### Crystals that contain carbon: formation energy, elastic constant C11 and shear modulus

This table holds formation energy, elastic constant C11 and shear modulus of 12 crystals that contain carbon. None of it is measured. I calculated everything with PET-MAD-S 1.6 in UPET 0.3.1. Unlike the other columns, the mean atomic mass needs no calculation. The formula gives it.

```
crystal             formation energy (eV/atom)  C11 (GPa)  mean atomic mass (u)  shear modulus (GPa)
SiC (zinc blende)                        -0.34        356                    20                172.2
Ti4VC2N3 (R3m)                           -1.50        457                    31                159.2
Ti4WC2N3 (R3m)                           -1.31        438                    44                144.5
Ti4ZnGeC2 (P-6m2)                        -0.81        266                    44                 84.0
TiNb4C2N3 (R-3m)                         -1.06        400                    49                115.5
Sc6GaBiC2 (P4/mmm)                       -0.85        207                    57                 71.8
Y6GaInC2 (Fm-3m)                         -0.68        179                    74                 63.5
HfMoC2 (P4/mmm)                          -0.49        423                    75                133.1
Ta4Nb3C7 (R-3m)                          -0.72        402                    78                131.7
HfRuC (P-62m)                            -0.41        434                    97                136.0
Ta2SiC (R-3m)                            -0.51        292                   100                 81.5
Ta2C (CdI2 type)                         -0.72        430                   125                124.2
```

The elastic constant C11 is highest for Ti4VC2N3, with 457 GPa, and lowest for Y6GaInC2, with 179 GPa. Crystals with a higher shear modulus mostly have a higher elastic constant C11 too. SiC and Ta2C go against this. SiC has the higher shear modulus (172.2 GPa against 124.2 GPa), yet its elastic constant C11 is lower: 356 GPa against 430 GPa. Mean elastic constant C11: 432 GPa for the 3 crystals that contain nitrogen, 332 GPa for the rest.

Some of these crystals exist only on paper. Whether all of them can be made is not something these calculations show.